Values of band gap and electron affinity for 6 single layers that contain sulfur are given below. They were calculated with CP2K 2026.2 at the rev-vdW-DF2 level. Relaxation of the structures was done earlier with r2SCAN+D3(BJ), not with the method used here.

```
crystal,band gap (eV),electron affinity (eV)
MoSeS,1.6,4.206
HfS2,1.4,5.238
HfSn3S8,0.9,6.220
Hf4TiSnS12,0.5,6.062
ZrHf3Se3S5,0.8,5.352
Ga3In3Se4S2,1.6,4.356
```

Crystals with a larger electron affinity mostly have a smaller band gap. HfSn3S8 and Hf4TiSnS12 go against this tendency. HfSn3S8 has the larger electron affinity of the two (6.220 eV against 6.062 eV). Yet its band gap is larger: 0.9 eV against 0.5 eV. The mean band gap is 1.3 eV for crystals that contain selenium, of which there are 3. For the rest it is 0.9 eV.